**Computed densities of states near the Fermi level for a set of crystals that contain cobalt**

Using GPAW at the LDA level, we calculated the densities of states near the Fermi level of 14 crystals that contain cobalt. The results are tabulated below. Unlike the other columns, the mean atomic mass requires no calculation, as it is fixed by the formula.

| crystal | structure | mean atomic mass (u) | DOS within 0.2 eV of the Fermi level (states/eV per atom) |
|---|---|---|---|
| CoNiIrSi6 | Imm2 | 53.15 | 0.3 |
| Co2NiCu | Cm | 60.03 | 1.2 |
| Co3Cu2 | Immm | 60.78 | 1.0 |
| CoCu | CsCl type | 61.24 | 0.8 |
| YCo2 | cubic Laves | 68.92 | 1.3 |
| ZrCo2 | cubic Laves | 69.70 | 1.2 |
| HfCo2Si2 | I4/mmm | 70.51 | 0.5 |
| Co4Ru3 | C2/m | 76.99 | 1.3 |
| TaNbCo6 | P4/mmm | 78.43 | 1.0 |
| NbCo2Ag | Heusler | 79.66 | 0.4 |
| CoRh | CsCl type | 80.92 | 2.0 |
| Co3Ag3Sn2 | R3m | 92.23 | 0.9 |
| TaCo2 | cubic Laves | 99.61 | 1.5 |
| CoNiIrW | Pmmm | 123.42 | 0.7 |

The mean atomic mass does not appear to follow the density of states near the Fermi level in any consistent way here. The density of states near the Fermi level ranges from 0.3 states/eV per atom for CoNiIrSi6 to 2.0 states/eV per atom for CoRh.